## Results for crystals of space group P4/nmm: elastic constant C44, transverse speed of sound and lattice parameter a

Listed below are 9 crystals of space group P4/nmm together with their elastic constant C44, transverse speed of sound and lattice parameter a. Each value comes from a calculation with LDA in SIESTA 5.4.2.

| crystal | C44 (GPa) | transverse speed of sound (km/s) | a (Å) |
|---|---|---|---|
| RbLiSe | 8 | 1.9 | 4.50 |
| KNaSe | 10 | 2.0 | 4.99 |
| CsLiSe | 11 | 1.8 | 4.56 |
| KLiSe | 15 | 2.5 | 4.39 |
| NaLiSe | 21 | 2.7 | 4.45 |
| NaCuSe | 23 | 2.3 | 3.97 |
| NaCuS | 32 | 2.9 | 3.81 |
| WO3 | 63 | 3.8 | 5.30 |
| ZrAg | 86 | 2.6 | 3.41 |

At the upper end of the transverse speed of sound values is WO3, with 3.8 km/s. At the lower end is CsLiSe, with 1.8 km/s. In most cases, a higher elastic constant C44 goes together with a higher transverse speed of sound. One exception: ZrAg has a higher elastic constant C44 than NaCuS (86 GPa against 32 GPa), while the transverse speed of sound of ZrAg is lower (2.6 km/s against 2.9 km/s). Taking the 6 crystals that contain selenium as one group, their mean transverse speed of sound is 2.2 km/s. The remaining crystals have a mean of 3.1 km/s. The series NaLiSe 2.7 km/s, KLiSe 2.5 km/s, RbLiSe 1.9 km/s, CsLiSe 1.8 km/s differs only in one element, taken further down the same group each time. Along it, the transverse speed of sound decreases steadily.